Listed below are 6 crystals of space group Fm-3m with their net spin moment per atom and density, all calculated in VASP with PW91.

```
crystal    net moment per atom (μB)  density (g/cm³)
Ti3Sn                          0.37              6.1
BaCaRu2O6                      0.30              6.3
AlFe3                          1.46              6.9
Ba2NbRuO6                      0.10              7.0
GaFe3                          1.49              8.3
AlRu3                          0.32              9.7
```

In this table, the net spin moment per atom and the density show no clear relation. GaFe3 has the largest net spin moment per atom in the table (1.49 μB). The smallest belongs to Ba2NbRuO6 (0.10 μB). A mean net spin moment per atom of 0.24 μB holds for the 3 crystals that contain ruthenium, and one of 1.11 μB for the others.

PW91 usually gives volumes slightly larger than measured, and so densities slightly too low.